## Table of distance to the site's neighbours and change in volume per atom for zirconium-doped crystals that contain oxygen

For 11 zirconium-doped crystals that contain oxygen, the distance to the site's neighbours and change in volume per atom were calculated with SevenNet-l3i5 using SevenNet and are given below.

| crystal | crystal structure | defect | mean distance to neighbours (Å) | change in volume (%) |
|---|---|---|---|---|
| LaY3O6 | P3m1 | Zr-doped, cell of 40 atoms | 2.103 | -0.727 |
| LaLuY2O6 | P3m1 | Zr-doped, cell of 30 atoms | 2.107 | -0.936 |
| Ba2HfTiO6 | Fm-3m | Zr-doped, cell of 40 atoms | 2.129 | 0.439 |
| LiTiO2 | I4_1/amd | Zr-doped, cell of 32 atoms | 2.131 | 3.395 |
| Al3InO6 | R3 | Zr-doped, cell of 40 atoms | 2.137 | 3.608 |
| GdTaO4 | P2/c | Zr-doped, cell of 24 atoms | 2.139 | 1.074 |
| LiNbO3 | R3c | Zr-doped, cell of 40 atoms | 2.146 | 2.674 |
| La3ScO6 | R3 | Zr-doped, cell of 30 atoms | 2.183 | -0.722 |
| TiGeO4 | I4_1/a | Zr-doped, cell of 24 atoms | 2.216 | 2.275 |
| ScTaO4 | C2/c | Zr-doped, cell of 24 atoms | 2.259 | 0.764 |
| LaAlO3 | R-3c | Zr-doped, cell of 40 atoms | 2.634 | -1.268 |

Within this set, the distance to the site's neighbours gives no clear indication of the change in volume per atom. With 3.608 %, the change in volume per atom of Zr-doped Al3InO6 is the largest in the table. That of Zr-doped LaAlO3, -1.268 %, is the smallest.